We look at 15 crystals of three elements. The table gives their volume per atom, Fermi velocity and density. The values were calculated in VASP with PBEsol. Unlike the other values, the mean atomic mass follows directly from the formula.

| crystal | structure | volume per atom (Å³) | mean Fermi velocity (×10⁵ m/s) | mean atomic mass (u) | density (g/cm³) |
|---|---|---|---|---|---|
| LuScTe2 | R-3m | 25.50 | 5.6 | 119 | 7.73 |
| PrTl2Cd | Heusler | 25.46 | 1.5 | 166 | 10.79 |
| LaZrHf2 | Pmm2 | 24.23 | 2.6 | 147 | 10.06 |
| LiLu2Pt | Heusler | 19.59 | 3.2 | 138 | 11.70 |
| ZnPtSi | half-Heusler | 16.18 | 10.2 | 96 | 9.87 |
| Ta2CoMo | Heusler | 15.18 | 3.4 | 129 | 14.13 |
| TiVGe2 | Pmmm | 14.72 | 3.7 | 61 | 6.88 |
| AlRuMo2 | Heusler | 14.66 | 3.4 | 80 | 9.06 |
| TaAl2Ni | I-4m2 | 14.39 | 3.3 | 73 | 8.47 |
| LiTiPt2 | Heusler | 14.04 | 4.9 | 111 | 13.15 |
| Zr2BC | P4/mmm | 13.47 | 6.8 | 51 | 6.33 |
| Ni2NCl | P-4m2 | 12.43 | 1.5 | 42 | 5.57 |
| CoNiRu2 | Cm | 11.88 | 3.1 | 80 | 11.18 |
| TaMoN2 | Imm2 | 10.22 | 5.1 | 76 | 12.39 |
| RuWN2 | R-3m | 9.75 | 5.5 | 78 | 13.32 |

On average, the Fermi velocity is 6.1 ×10⁵ m/s for the crystals that contain platinum, of which there are 3. It is 3.8 ×10⁵ m/s for the rest. Compare the mean atomic mass with the Fermi velocity. No clear pattern appears.